Calculated lattice parameters a for crystals of space group P3m1 that contain nitrogen

I calculated the lattice parameters a of 15 crystals of space group P3m1 that contain nitrogen with PET-MAD-S 1.6. The program used was UPET. The results are collected in the table. The calculations did not produce the mean atomic mass. It was worked out from the formula.

```
crystal     a (Å)  mean atomic mass (u)
ScB3N4       2.75                  16.7
Ga4As3N      3.81                  64.7
CdGePN       3.67                  57.5
ScGaIn2N4    3.45                  50.0
Al3B3PN5     2.77                  17.9
AlIn2P2N     3.82                  55.4
Ga5InAs2N4   3.24                  55.8
YAl3B2N6     3.05                  23.0
AlGa4SbN6    3.19                  42.6
Al2InBN4     3.10                  29.5
ScAl4InN6    3.24                  29.3
HfHgSbN      4.15                 128.7
AlGa3AsN3    3.32                  44.1
TiTaN2       3.16                  64.2
AlIn3As3N    4.04                  76.3
```

- Of all crystals in the table, HfHgSbN has the largest lattice parameter a, at 4.15 Å. ScB3N4 has the smallest lattice parameter a, at 2.75 Å.
- When the mean atomic mass is higher, the lattice parameter a is usually larger too.
- Comparing TiTaN2 and ScGaIn2N4 shows an exception. The mean atomic mass is higher for TiTaN2 (64.2 u) than for ScGaIn2N4 (50.0 u). The lattice parameter a, however, is smaller for TiTaN2 (3.16 Å) than for ScGaIn2N4 (3.45 Å).